## Calculated Debye temperature, elastic constant C44 and density of crystals that contain copper

We calculated the Debye temperature, elastic constant C44 and density of 11 crystals that contain copper with r2SCAN, using VASP, and collected the results in the table. The formula alone determines the mean atomic mass, so that column is not a result of the calculations.

| crystal | structure | mean atomic mass (u) | elastic Debye temperature (K) | C44 (GPa) | density (g/cm³) |
|---|---|---|---|---|---|
| CuPbPF | P4/mmm | 80.2 | 266.08 | 19.20 | 7.1 |
| Al2Cu | I4/mcm | 39.2 | 427.36 | 29.37 | 4.5 |
| InCu3 | Cu3Au type | 76.4 | 293.43 | 71.21 | 9.1 |
| CuPd2Sn | P4/mmm | 98.8 | 292.03 | 62.58 | 10.6 |
| YCuO3 | cubic perovskite | 40.1 | 590.34 | 77.00 | 6.3 |
| AlCu3 | Cu3Au type | 54.4 | 372.36 | 99.55 | 7.5 |
| CuAsN2 | I-42d | 41.6 | 511.63 | 94.35 | 6.2 |
| LaCuO3 | cubic perovskite | 50.1 | 537.28 | 89.28 | 7.3 |
| Ni7Cu | Fm-3m | 59.3 | 488.49 | 138.74 | 9.3 |
| AlCuSe2 | I-42d | 62.1 | 306.93 | 43.13 | 4.8 |
| Mg3CuO4 | Pm-3m | 25.1 | 797.28 | 131.82 | 4.5 |

As a rule, the higher the Debye temperature, the lower the mean atomic mass, though not without exceptions. Al2Cu and LaCuO3 break the rule: LaCuO3 has a higher Debye temperature (537.28 K against 427.36 K) and still a higher mean atomic mass (50.1 u against 39.2 u). The Debye temperature ranges from 266.08 K for CuPbPF up to 797.28 K for Mg3CuO4.